## Maximum shift of a host atom, defect formation energy and outward shift of the neighbours for a set of tantalum vacancies

Here are 10 tantalum vacancies with their maximum shift of a host atom, defect formation energy and outward shift of the neighbours, all calculated with SevenNet-l3i5 in SevenNet 0.13.0.

```
crystal     crystal structure                                      defect  max. shift of a host atom (Å)  defect formation energy (eV)  mean outward shift of neighbours (Å)
LuTaO4                   P2/c                Ta vacancy, cell of 23 atoms                           0.52                         17.37                                   0.3
YTaO4                    P2/c                Ta vacancy, cell of 23 atoms                           0.31                         17.11                                   0.2
LuScTa2O8                  C2  Ta vacancy (site 1 of 2), cell of 23 atoms                           0.41                         16.22                                   0.4
NaLiTaNbO6                 R3                Ta vacancy, cell of 39 atoms                           0.57                         16.20                                   0.4
LuYTa2O8                   P2  Ta vacancy (site 2 of 2), cell of 23 atoms                           1.00                         15.07                                   0.4
Ta2NbCN2                   Pm  Ta vacancy (3-fold site), cell of 35 atoms                           0.22                          4.04                                   0.2
Ta3Nb2C5                 R-3m  Ta vacancy (site 1 of 2), cell of 39 atoms                           0.08                          4.04                                   0.1
ZrTaN2                  P-6m2                Ta vacancy, cell of 35 atoms                           0.09                          3.17                                   0.1
TaNbW2                   Pmmm                Ta vacancy, cell of 31 atoms                           0.13                          2.62                                  -0.1
TiTaAl3Ag                Amm2                Ta vacancy, cell of 35 atoms                           0.23                          0.33                                   0.0
```

Of all the crystals here, the Ta vacancy in LuYTa2O8 comes out with the largest maximum shift of a host atom (1.00 Å), while the Ta vacancy in Ta3Nb2C5 has the smallest (0.08 Å). I see a tendency for the outward shift of the neighbours to be larger in crystals whose maximum shift of a host atom is larger. Against this tendency, the Ta vacancy in TaNbW2 has a larger maximum shift of a host atom than the Ta vacancy in Ta3Nb2C5 (0.13 Å against 0.08 Å) and yet a smaller outward shift of the neighbours (-0.1 Å against 0.1 Å). Of the crystals in the table, 5 contain oxygen. Their mean maximum shift of a host atom is 0.56 Å, against 0.15 Å for the others.